So far, 12 crystals of space group R-3m have been calculated with MACE-MPA-0 in MACE 0.3.16, and their mean nearest-neighbour distance, longitudinal speed of sound and Poisson's ratio are listed in the table.

```
crystal    mean nearest-neighbour distance (Å)  longitudinal speed of sound (km/s)  Poisson's ratio
CsTe2Se6                                 2.734                                 2.3           0.4002
NiCu5O8                                  1.946                                 5.9           0.3884
AuPO2                                    2.085                                 4.0           0.3755
Al2PN                                    2.217                                 6.8           0.3609
LiRhO2                                   2.116                                 5.4           0.3439
Cu4Pt                                    2.567                                 4.5           0.3306
MgAl                                     2.973                                 6.3           0.3075
CaSnSe2                                  3.014                                 4.2           0.2792
Al3In2N5                                 2.137                                 8.1           0.2587
SrGe2PbO6                                2.098                                 6.2           0.2484
Hf3NbC4                                  2.295                                 7.0           0.2236
Sc4VN5                                   2.187                                 9.5           0.2138
```

The highest Poisson's ratio in the table belongs to CsTe2Se6, at 0.4002, and the lowest to Sc4VN5, at 0.2138. Where the Poisson's ratio is higher, the longitudinal speed of sound is usually lower. The trend does not hold for Al2PN and CaSnSe2. Although Al2PN has the higher Poisson's ratio (0.3609 against 0.2792), its longitudinal speed of sound is higher: 6.8 km/s against 4.2 km/s.